Here we report calculated degree of spin polarisation near the Fermi level, density of states near the Fermi level, maximum atomic spin moment and Fermi velocity for 10 crystals of space group P4/mmm. All values come from r2SCAN+rVV10 calculations run in VASP. The crystal structures had been relaxed with PBE before these calculations.

```
crystal  degree of spin polarisation (%)  DOS within 0.2 eV of the Fermi level (states/eV per atom)  max. spin moment of an atom (μB)  mean Fermi velocity (×10⁵ m/s)
MnAl                               47.76                                                      0.512                             2.724                            4.88
MnPd                               15.62                                                      0.281                             4.157                            7.68
CoPt                               62.65                                                      0.788                             2.160                            4.44
MnPt                                3.06                                                      0.233                             4.101                            9.33
CaCoO2                             80.08                                                      0.632                             2.061                            3.14
MnNi                               33.41                                                      0.479                             3.835                            4.45
FePd                               59.83                                                      0.621                             3.237                            5.25
FeNiO2                             99.98                                                      0.619                             3.782                            1.45
VWN2                               11.59                                                      0.607                             1.851                            3.78
FeNi                               56.71                                                      0.597                             2.923                            5.31
```

On the whole, the density of states near the Fermi level rises with the degree of spin polarisation near the Fermi level. Compare MnAl and VWN2. MnAl has the higher degree of spin polarisation near the Fermi level, 47.76 % against 11.59 %, yet the density of states near the Fermi level of MnAl, at 0.512 states/eV per atom, is lower than the 0.607 states/eV per atom of VWN2.